**Comparing density and volume per atom among crystals that contain chlorine**

The following table gives calculated values for the density and volume per atom of 11 crystals that contain chlorine. The calculations were carried out in VASP with PBE. The column of mean atomic masses requires no calculation of this kind, since it is determined by the formula alone.

```
crystal          structure  density (g/cm³)  volume per atom (Å³)  mean atomic mass (u)
LiCl                 Pm-3n            1.359                 25.90                 21.20
Na2Cl3              P4/mmm            1.400                 36.14                 30.47
K2NaBCl6            P4/mmm            2.049                 26.32                 32.47
Si4Cl                  R3m            2.414                 20.33                 29.56
TiCl2F                C2/m            2.637                 21.69                 34.44
Ga2Cl             P4_2/nmc            3.243                 29.85                 58.30
CaBiCl3   cubic perovskite            3.267                 36.13                 71.08
SnBrCl3                R3m            3.292                 30.77                 60.99
CaY3Cl2             P6/mmm            3.735                 27.99                 62.95
Ga4ICl3              Im-3m            3.892                 27.31                 64.02
HfCl7                Fm-3m            4.530                 19.55                 53.33
```

Broadly speaking, the density increases with the mean atomic mass in this set, so that a higher mean atomic mass generally means a higher density. Not every crystal fits this picture. For CaBiCl3 the mean atomic mass is 71.08 u, which is higher than the 53.33 u of HfCl7, but for HfCl7 the density is 4.530 g/cm³, and that of CaBiCl3, 3.267 g/cm³, is lower. At first sight one might expect CaBiCl3, with its heavier atoms, to be the denser crystal. It is not, because each atom occupies more space: 36.13 Å³ for CaBiCl3 against 19.55 Å³ for HfCl7. Since density is mean atomic mass over volume per atom, this difference in volume decides the comparison. Among these crystals, the density is highest for HfCl7 and lowest for LiCl, with values of 4.530 g/cm³ and 1.359 g/cm³ respectively.